Here we compare 11 crystals of space group R3m that contain carbon in terms of their density and mean nearest-neighbour distance. The values were computed with r2SCAN, using the unnamed code.

```
crystal	density (g/cm³)	mean nearest-neighbour distance (Å)
TaSi7C8	4.53	1.90
ZrSiC2	4.46	1.97
TiZnSeC	4.78	2.06
TiAlCN	4.44	2.07
TaC	11.51	2.08
Ti7NbC4	4.90	2.10
TaNbCN	11.28	2.19
HfNbC	10.33	2.21
ZrTiCN	6.12	2.21
HfNbCN	10.72	2.24
Hf6TaC4N3	13.30	2.26
```

The density and the mean nearest-neighbour distance broadly go together: where the density is higher, the mean nearest-neighbour distance is usually larger as well. The tendency breaks down for TaC and ZrTiCN: TaC has the higher density of the two (11.51 g/cm³ against 6.12 g/cm³), yet its mean nearest-neighbour distance (2.08 Å) is smaller than that of ZrTiCN (2.21 Å). The mean nearest-neighbour distance is largest for Hf6TaC4N3 (2.26 Å) and smallest for TaSi7C8 (1.90 Å).